Crystals with the spinel structure: calculated lattice parameter a and density

This table covers 14 crystals with the spinel structure. The columns give lattice parameter a and density, calculated with r2SCAN using the unnamed code. No calculation was needed for the mean atomic mass. The formula gives it.

| crystal | mean atomic mass (u) | a (Å) | density (g/cm³) |
|---|---|---|---|
| Na2MoO4 | 29 | 9.0672 | 3.7 |
| ZnCr2S4 | 43 | 10.0029 | 4.0 |
| FeAl2O4 | 25 | 8.1313 | 4.3 |
| Al2CoO4 | 25 | 8.0912 | 4.4 |
| LiMn2O4 | 26 | 8.0662 | 4.6 |
| ZnIn2S4 | 60 | 10.6406 | 4.7 |
| CaCo2O4 | 32 | 8.4155 | 4.9 |
| V2CoO4 | 32 | 8.3860 | 5.1 |
| Cr2FeO4 | 32 | 8.3488 | 5.1 |
| Fe2CoO4 | 34 | 8.4496 | 5.2 |
| CaIn2O4 | 48 | 9.2799 | 5.5 |
| GeFe2O4 | 35 | 8.3833 | 5.6 |
| Co2NiSe4 | 70 | 9.8252 | 6.9 |
| Co2NiTe4 | 98 | 10.5481 | 7.8 |

The highest density belongs to Co2NiTe4. The lowest belongs to Na2MoO4. Crystals with a higher mean atomic mass mostly have a higher density as well. One exception involves ZnCr2S4 and CaCo2O4. Of the two, ZnCr2S4 has the higher mean atomic mass, 43 u to 32 u. Its density, at 4.0 g/cm³, is lower than the 4.9 g/cm³ of CaCo2O4. The atoms of ZnCr2S4 are heavier on average than those of CaCo2O4. Yet ZnCr2S4 is the less dense of the two. The reason is the volume per atom, 17.87 Å³ for ZnCr2S4 against 10.64 Å³ for CaCo2O4. ZnIn2S4 and Fe2CoO4 form one more exception. ZnIn2S4 has the higher mean atomic mass of the two, 60 u against 34 u. Its density is lower all the same, 4.7 g/cm³ against 5.2 g/cm³. Density equals mean atomic mass divided by volume per atom. For ZnIn2S4 the volume per atom is 21.51 Å³. For Fe2CoO4 it is 10.77 Å³. This difference makes ZnIn2S4 less dense than Fe2CoO4, even with its heavier atoms. The mean density is 5.7 g/cm³ among the 6 crystals that contain cobalt. It is 4.7 g/cm³ among the others.